Screening of crystals that contain titanium by formation energy and mean nearest-neighbour distance

For this screening we calculated the formation energy and mean nearest-neighbour distance of 15 crystals that contain titanium using r2SCAN as implemented in GPAW, and the results are collected in the table. The mean atomic mass in the table is not a calculated result but follows directly from each formula.

| crystal | structure | formation energy (eV/atom) | mean atomic mass (u) | mean nearest-neighbour distance (Å) |
|---|---|---|---|---|
| TiTaNb2Ir8 | R3m | -0.3167 | 162.70 | 2.6362 |
| Ti3Pt3Si2Ge | P-62m | -0.9392 | 95.29 | 2.5054 |
| TiSb | zinc blende | 0.1211 | 84.81 | 2.6964 |
| TiTaVGe3 | Imm2 | -0.1421 | 82.94 | 2.5400 |
| TiCu4GeSe6 | Cm | -0.4882 | 70.71 | 2.3910 |
| Ba2TiSnS6 | P4mm | -1.5319 | 63.36 | 2.5260 |
| HfTiCN | P4/mmm | -1.5195 | 63.09 | 2.2020 |
| Ti2TaMoSi4 | Pmm2 | -0.3562 | 60.62 | 2.6138 |
| Ti2Nb4C3 | P-3m1 | -0.6530 | 55.93 | 2.1705 |
| Ti3TaSi4 | Pmmm | -0.4520 | 54.61 | 2.5970 |
| LaTiSO2 | P4/mmm | -2.7767 | 50.17 | 2.2398 |
| BaTiO3 | Amm2 | -3.3744 | 46.64 | 2.0696 |
| Ti2N | rutile | -1.4457 | 36.58 | 2.0749 |
| CaTiO3 | P4mm | -3.3707 | 27.19 | 1.9857 |
| TiO2 | P3_121 | -3.1608 | 26.62 | 1.8104 |

The largest mean nearest-neighbour distance belongs to TiSb and the smallest mean nearest-neighbour distance to TiO2, with 2.6964 Å and 1.8104 Å respectively. Sorting the table by mean nearest-neighbour distance shows that the formation energy mostly increases along with it, in the sense that a larger mean nearest-neighbour distance tends to go with a higher formation energy.

Compare Ba2TiSnS6 with Ti2Nb4C3: the mean nearest-neighbour distance is larger for Ba2TiSnS6 (2.5260 Å against 2.1705 Å), while the formation energy is lower (-1.5319 eV/atom against -0.6530 eV/atom). LaTiSO2 and Ti2N break the pattern as well: LaTiSO2 has the larger mean nearest-neighbour distance (2.2398 Å against 2.0749 Å), yet its formation energy is lower than that of Ti2N (-2.7767 eV/atom against -1.4457 eV/atom). The mean nearest-neighbour distance hardly separates BaTiO3 from Ti2N (2.0696 Å against 2.0749 Å), while the formation energy does, at -3.3744 eV/atom and -1.4457 eV/atom.